# Crystals of space group P3m1 that contain sulfur: calculated density and mean nearest-neighbour distance

For 15 crystals of space group P3m1 that contain sulfur, the density and mean nearest-neighbour distance were calculated with GPAW at the PBE+D3(BJ) level. The results are given in the table.

```
crystal       density (g/cm³)  mean nearest-neighbour distance (Å)
Ta4Se7S                 8.724                                 2.57
HfWSe3S                 8.262                                 2.56
W3SnSe3S5               7.636                                 2.50
Hf2TeSeS2               7.286                                 2.63
PtSn2Te3SeS2            7.254                                 2.72
MoTeS                   6.947                                 2.54
Mo4Te2Se3S3             6.822                                 2.51
V2Re2TeS7               6.657                                 2.39
ReSnSeS3                6.576                                 2.52
Nb3ReSe4S4              6.483                                 2.50
HfTiSe3S                6.314                                 2.57
TiTaSe2S2               6.246                                 2.49
TiSnTe2S2               5.551                                 2.63
TiSnSe3S                5.387                                 2.59
TiSnTeSeS2              5.250                                 2.58
```

No clear relation between the density and the mean nearest-neighbour distance is apparent in this table. Among the crystals listed, the mean nearest-neighbour distance is largest for PtSn2Te3SeS2, at 2.72 Å, and smallest for V2Re2TeS7, at 2.39 Å.